Below are calculated values of refractive index, birefringence, formation energy and minimum direct gap for 7 crystals of space group I4/mmm. The calculations used PBEsol in the unnamed plane-wave code.

```
crystal,long-wavelength refractive index,"birefringence, extraordinary less ordinary index",formation energy (eV/atom),minimum direct gap (eV)
K2Na3Br5,1.67,-0.01,-1.72,3.99
Ba2SiO4,2.08,-0.04,-2.80,3.22
Sr2TiO4,2.24,-0.07,-3.16,2.14
K2Na3I5,1.80,-0.01,-1.48,3.53
Cd2SiO4,2.24,-0.04,-1.66,2.00
K2Na3Cl5,1.57,-0.01,-1.88,4.82
K2Na3F5,1.40,-0.01,-2.66,5.83
```

K2Na3F5 has the largest minimum direct gap in the table, at 5.83 eV. Cd2SiO4 has the smallest, at 2.00 eV. A larger minimum direct gap usually goes with a lower refractive index here. This is a tendency, not a strict rule.